### Calculated mean nearest-neighbour distance, formation energy and density of crystals of space group P4/mmm

Table below has 10 crystals of space group P4/mmm. Columns: mean nearest-neighbour distance, formation energy and density. All values calculated with PBE in CP2K.

```
crystal     mean nearest-neighbour distance (Å)  formation energy (eV/atom)  density (g/cm³)
YGaN2                                      2.33                      -0.690              6.0
Lu2YBiO6                                   2.27                      -2.314              8.3
La2GaBiBr3                                 3.02                      -1.047              5.5
Re3MoO12                                   1.87                      -1.765              6.5
Pt8SiGe3                                   2.52                      -0.414             14.8
TlCu4Se3                                   2.59                      -0.162              7.2
LaLuTi2O6                                  2.10                      -2.973              7.0
Ba3TaSn2O9                                 2.24                      -2.393              7.1
ZrNbPb2O6                                  2.22                      -2.190              8.1
GaCuS2                                     2.50                      -0.319              5.1
```

La2GaBiBr3 has the largest mean nearest-neighbour distance in the table, 3.02 Å. Re3MoO12 has the smallest, 1.87 Å. Most crystals here follow one pattern. The higher the formation energy, the larger the mean nearest-neighbour distance. A few break it. Re3MoO12 and Ba3TaSn2O9 go against this. Formation energy: -1.765 eV/atom for Re3MoO12, -2.393 eV/atom for Ba3TaSn2O9. Mean nearest-neighbour distance: 1.87 Å for Re3MoO12, 2.24 Å for Ba3TaSn2O9. So Re3MoO12 has the higher formation energy but the smaller mean nearest-neighbour distance.